**Volume per atom and density of crystals that contain arsenic**

The table lists the volume per atom and density of 20 crystals that contain arsenic, as calculated with PBE+D3(BJ) in GPAW.

```
crystal       structure  volume per atom (Å³)  density (g/cm³)
Bi7AsTe4           P3m1                  32.0              8.9
TaAsCl            P-3m1                  18.7              8.6
TaAsCl           P6_3mc                  19.5              8.3
Bi4AsTe4Br         C2/m                  31.9              7.8
RuWAs2Cl2         P-6m2                  17.9              7.8
Hf2As2IBr          Pmm2                  27.0              7.3
ZrHfAs2Br2         P2/m                  23.8              6.7
As2Te3             C2/m                  27.2              6.5
Sb2As2Te3Se3         Cm                  26.7              6.3
BiSb6AsSe12          Pm                  25.9              6.3
GaInAsN            Pmm2                  19.0              6.0
ZnGeAs2           I-42d                  22.6              5.3
In2AsP              R3m                  26.9              5.2
NbAlAs2Br2           Pm                  23.7              5.0
AlInSbAs           Pmm2                  28.4              4.9
AlBSbAs            Pmm2                  20.5              4.8
AlGaSbAs           P3m1                  25.7              4.7
SrPbAsI            Pmm2                  45.3              4.6
Al4As2PN           Pmm2                  19.9              3.2
Al2AsP           Pmn2_1                  21.5              3.1
```

No clear relation between the density and the volume per atom is apparent in this table. To obtain the density in g/cm³, the mean atomic mass is taken in u, divided by the volume per atom in Å³, and multiplied by 1.6605.

The density ranges from 3.1 g/cm³ for Al2AsP to 8.9 g/cm³ for Bi7AsTe4. For the 3 crystals that contain phosphorus, the density averages 3.8 g/cm³, whereas the remaining crystals average 6.5 g/cm³.